**Results for crystals of three elements: volume per atom, Fermi velocity and density**

The table lists 8 crystals of three elements with their volume per atom, Fermi velocity and density, all calculated with PBEsol in GPAW.

```
crystal  structure  volume per atom (Å³)  mean Fermi velocity (×10⁵ m/s)  density (g/cm³)
LiY2Al     Heusler                23.569                            2.32            3.729
CoNi2Cu      I-4m2                10.674                            2.59            9.329
MnNiPt        P3m1                13.043                            2.89           13.101
MnCoS2        R-3m                13.558                            3.23            5.450
Si2GeC        Pmm2                15.490                            5.22            3.774
KZn2Ga       F-43m                20.473                            7.79            4.858
Cu2PdSn    Heusler                14.475                            9.73           10.101
LiAg2Ge    Heusler                15.675                           10.52            7.821
```

The largest volume per atom in the set belongs to LiY2Al at 23.569 Å³, the smallest to CoNi2Cu at 10.674 Å³. As a tendency, the crystals with the larger volumes per atom are those with the lower densities, with some exceptions. MnNiPt and CoNi2Cu go the other way. Although the volume per atom of MnNiPt is larger (13.043 Å³ versus 10.674 Å³), its density of 13.101 g/cm³ is higher than the 9.329 g/cm³ found for CoNi2Cu. The density of MnNiPt is higher than that of CoNi2Cu even though MnNiPt has the larger volume per atom. The reason is that its atoms are heavier on average, 102.90 u against 59.97 u. Density is mean atomic mass divided by volume per atom, so the heavier atoms more than make up for the extra room. Si2GeC and LiAg2Ge have nearly the same volume per atom, 15.490 Å³ and 15.675 Å³, yet their densities clearly differ: 3.774 g/cm³ and 7.821 g/cm³.